For 10 point defects in crystals that contain molybdenum, the distance to the site's neighbours and change in volume per atom were calculated with PBE+D3(BJ) in GPAW 26.7.0. The values are collected in the following table.

| crystal | crystal structure | defect | mean distance to neighbours (Å) | change in volume (%) |
|---|---|---|---|---|
| NbMoS4 | P-6m2 | 25% Bi | 3.00 | 7.946 |
| NbMo3Se8 | Imm2 | Bi-doped, cell of 24 atoms | 2.78 | 5.746 |
| TaW2MoS8 | Pmm2 | Sb-doped, cell of 24 atoms | 2.58 | 4.270 |
| TaMoSeS3 | P3m1 | In-doped, cell of 24 atoms | 2.58 | 2.204 |
| WMoTe2S2 | Pm | 25% As | 2.68 | -0.237 |
| Mo2TeS3 | P-6m2 | Sb-doped, cell of 36 atoms | 2.78 | -0.569 |
| MoSeS | P-3m1 | 12.5% N, −3% biaxial strain in the (0001) plane | 1.98 | -0.867 |
| TiMoS4 | P-6m2 | P-doped, cell of 24 atoms | 2.43 | -0.974 |
| MoS2 | P6_3/mmc | 6.25% P | 2.41 | -1.146 |
| TaMoS4 | P-6m2 | Re-doped, −1.2% biaxial strain in the (0001) plane, cell of 24 atoms | 2.39 | -1.449 |

Among these crystals, NbMoS4 with 25% Bi has the largest change in volume per atom, at 7.946 %, and Re-doped TaMoS4 the smallest, at -1.449 %. The distance to the site's neighbours and the change in volume per atom tend to rise together: where the distance to the site's neighbours is larger, the change in volume per atom is mostly larger too. The trend does not hold for Sb-doped Mo2TeS3 and Sb-doped TaW2MoS8. Although the distance to the site's neighbours of Sb-doped Mo2TeS3 is larger, at 2.78 Å compared with 2.58 Å, its change in volume per atom is smaller: -0.569 % against 4.270 %. Likewise, MoS2 with 6.25% P has a larger distance to the site's neighbours than MoSeS with 12.5% N (2.41 Å versus 1.98 Å), while its change in volume per atom is smaller, at -1.146 % against -0.867 %.